This table holds calculated c-axis product of resistivity and mean free path and Debye temperature for 15 crystals of space group P3m1. The method is PBEsol, and the program is the unnamed code.

```
crystal,c-axis product of resistivity and mean free path (×10⁻¹⁶ Ω m²),elastic Debye temperature (K)
InAuPd2,14.438,187.23
CuAuPd2,14.921,275.99
In3NiPd,19.558,294.07
Zr2Ta2CN,21.395,336.88
Ta3WC2,13.567,440.40
HfNbN,26.668,445.00
TaMoCO,25.434,445.46
RuMoSiC,19.208,448.14
HfMoN,14.397,457.04
HfMoPC,99.320,496.27
TiTaN,18.877,499.12
ZrHfCO,13.309,513.24
HfWCN,115.875,541.95
TaWMoN3,10.156,565.24
HfVWC3,13.508,611.81
```

Of all entries, HfWCN has the largest c-axis product of resistivity and mean free path (115.875 ×10⁻¹⁶ Ω m²) and TaWMoN3 the smallest (10.156 ×10⁻¹⁶ Ω m²). Here Debye temperature says little about c-axis product of resistivity and mean free path. Not all of these crystals are necessarily makeable, which these calculations cannot show. Some exist only on paper.